# Zinc vacancies: defect formation energy, outward shift of the neighbours and maximum shift of a host atom

The following table gives calculated values of defect formation energy, outward shift of the neighbours and maximum shift of a host atom for 12 zinc vacancies. All values were obtained with SevenNet-0+D3(BJ) in SevenNet 0.13.0.

| crystal | crystal structure | defect | defect formation energy (eV) | mean outward shift of neighbours (Å) | max. shift of a host atom (Å) |
|---|---|---|---|---|---|
| Mg4ZnO5 | R-3m | Zn vacancy, cell of 39 atoms | 4.75 | 0.07 | 0.08 |
| ZnAl2S4 | spinel | Zn vacancy, cell of 27 atoms | 2.76 | -0.05 | 0.09 |
| Mg3Zn2O5 | C2/m | Zn vacancy, cell of 29 atoms | 4.50 | 0.12 | 0.15 |
| ZnSiO3 | Imm2 | Zn vacancy, cell of 29 atoms | 5.00 | 0.06 | 0.23 |
| ZnCdTe2 | P-4m2 | Zn vacancy, cell of 31 atoms | 1.32 | -0.27 | 0.29 |
| Sc3Zn2InO8 | Cm | Zn vacancy (site 1 of 2), cell of 27 atoms | 5.77 | 0.23 | 0.30 |
| ZnGeAs2 | I-42d | Zn vacancy, cell of 31 atoms | 1.15 | -0.31 | 0.32 |
| Zn3CdO4 | P3m1 | Zn vacancy (site 3 of 3), cell of 31 atoms | 5.25 | 0.20 | 0.32 |
| Zn2NCl | P3m1 | Zn vacancy (3-fold site), +2% biaxial strain in the (0001) plane, cell of 35 atoms | 4.22 | 0.42 | 0.42 |
| MgZn5O6 | P3m1 | Zn vacancy (site 3 of 5), cell of 35 atoms | 5.47 | 0.28 | 0.42 |
| Zn5Te3Se2 | R3m | Zn vacancy (site 1 of 5), cell of 29 atoms | 2.01 | -0.16 | 0.44 |
| MgZnO2 | P3m1 | Zn vacancy, cell of 35 atoms | 5.55 | 0.23 | 0.50 |

The outward shift of the neighbours ranges from -0.31 Å for the Zn vacancy in ZnGeAs2 to 0.42 Å for the Zn vacancy in Zn2NCl. As a rule, though with some exceptions, the crystals with a higher defect formation energy are also those with a larger outward shift of the neighbours. The Zn vacancy in Zn3CdO4 departs from this tendency. Its defect formation energy is higher than that of the Zn vacancy in Zn2NCl (5.25 eV against 4.22 eV), yet its outward shift of the neighbours is smaller (0.20 Å against 0.42 Å). The defects considered are neutral, and their energies refer to atoms exchanged with the pure elements.